The table below lists surface energy and density of states near the Fermi level for 9 films that contain nitrogen. All values were calculated with LDA in Quantum ESPRESSO.

| crystal | crystal structure | film | surface energy (J/m²) | DOS within 0.2 eV of the Fermi level (states/eV per atom) |
|---|---|---|---|---|
| ZrHfN2(11-20) | P-6m2 | 7.8 Å | 3.066 | 0.5 |
| Nb2N(11-20) | P-31m | 7.8 Å | 3.410 | 0.7 |
| TaWN2(11-20) | P3m1 | 9.0 Å | 1.578 | 0.4 |
| Ta2VCN2(010) | Amm2 | 8.9 Å | 3.954 | 0.7 |
| WMoN2(100) | Pnnm | 4.9 Å | 2.261 | 0.5 |
| Ti2N(001) | I4_1/amd | 8.7 Å | 2.318 | 0.5 |
| NbN(11-20) | WC type | 5.8 Å | 3.365 | 0.6 |
| TaN(11-20) | WC type | 5.8 Å | 3.607 | 0.6 |
| Mo2N(10-11) | R-3m | 7.3 Å | 2.758 | 0.6 |

- The surface energy of Ta2VCN2(010) is the highest here, 3.954 J/m². The surface energy of TaWN2(11-20) is the lowest, 1.578 J/m².
- Crystals with a higher surface energy mostly have a higher density of states near the Fermi level as well. It is a tendency, not a strict rule.
- Against this, ZrHfN2(11-20) has a higher surface energy than Mo2N(10-11) (3.066 J/m² against 2.758 J/m²). Its density of states near the Fermi level, 0.5 states/eV per atom, is lower than that of Mo2N(10-11), 0.6 states/eV per atom.